# Table of crystals of space group R3 with maximum zone-centre phonon frequency without LO shift, minimum optical phonon frequency and volume per atom

We calculated the maximum zone-centre phonon frequency without LO shift, minimum optical phonon frequency and volume per atom of 16 crystals of space group R3. The method was PET-OMat-S. The calculations ran in UPET 0.3.1. The column with the mean atomic mass needs no calculation. The formula determines it.

| crystal | max. phonon at Γ, no LO shift (cm⁻¹) | min. optical phonon at Γ (cm⁻¹) | mean atomic mass (u) | volume per atom (Å³) |
|---|---|---|---|---|
| B6PN5 | 1092 | 368.83 | 13.8 | 6.886 |
| ScAl5N6 | 732 | 185.53 | 22.0 | 11.197 |
| TiVMn2O6 | 640 | -65.97 | 30.5 | 11.195 |
| ScFeBi2O6 | 631 | 82.08 | 61.5 | 13.472 |
| Cu2GeSnO6 | 626 | 106.73 | 41.4 | 10.704 |
| InFe3O6 | 613 | 137.82 | 37.8 | 11.212 |
| YFeBi2O6 | 601 | 74.56 | 65.9 | 14.478 |
| LaFeBi2O6 | 554 | 75.56 | 70.9 | 15.379 |
| MnFeBi2O6 | 545 | -375.75 | 62.5 | 12.866 |
| ZrTi2MnO6 | 518 | 147.71 | 33.8 | 11.519 |
| Ni3RuSi4 | 407 | 143.84 | 48.7 | 11.800 |
| Co3RuSi3Ge | 402 | 144.23 | 54.3 | 11.885 |
| Ru4Ge3Pb | 263 | 83.38 | 103.7 | 15.867 |
| Ag5AuCl6 | 242 | -45.77 | 79.1 | 27.231 |
| Ni3RuSn4 | 208 | 84.96 | 94.0 | 16.686 |
| PtIr3Sn4 | 184 | 44.37 | 155.8 | 18.703 |

The highest maximum zone-centre phonon frequency without LO shift in the table belongs to B6PN5, at 1092 cm⁻¹. The lowest belongs to PtIr3Sn4, at 184 cm⁻¹. As a rule, a higher maximum zone-centre phonon frequency without LO shift goes with a lower mean atomic mass in this table. The tendency does not hold for ScFeBi2O6 and ZrTi2MnO6. The maximum zone-centre phonon frequency without LO shift of ScFeBi2O6 is 631 cm⁻¹, that of ZrTi2MnO6 is 518 cm⁻¹. The mean atomic mass of ScFeBi2O6 is 61.5 u, that of ZrTi2MnO6 is 33.8 u, so it is higher for ScFeBi2O6. YFeBi2O6 and Ni3RuSi4 also depart from the tendency: YFeBi2O6 has the higher maximum zone-centre phonon frequency without LO shift (601 cm⁻¹ against 407 cm⁻¹), yet its mean atomic mass is higher (65.9 u against 48.7 u). In ScFeBi2O6 631 cm⁻¹, YFeBi2O6 601 cm⁻¹, LaFeBi2O6 554 cm⁻¹, one element moves down its group. The maximum zone-centre phonon frequency without LO shift decreases every time. Split the table into two groups. The 4 crystals that contain ruthenium have a mean maximum zone-centre phonon frequency without LO shift of 320 cm⁻¹. The rest have a mean of 582 cm⁻¹. Check the phonon table for negative frequencies. Each one stands for an imaginary frequency. Their presence means that this form of the structure is not stable.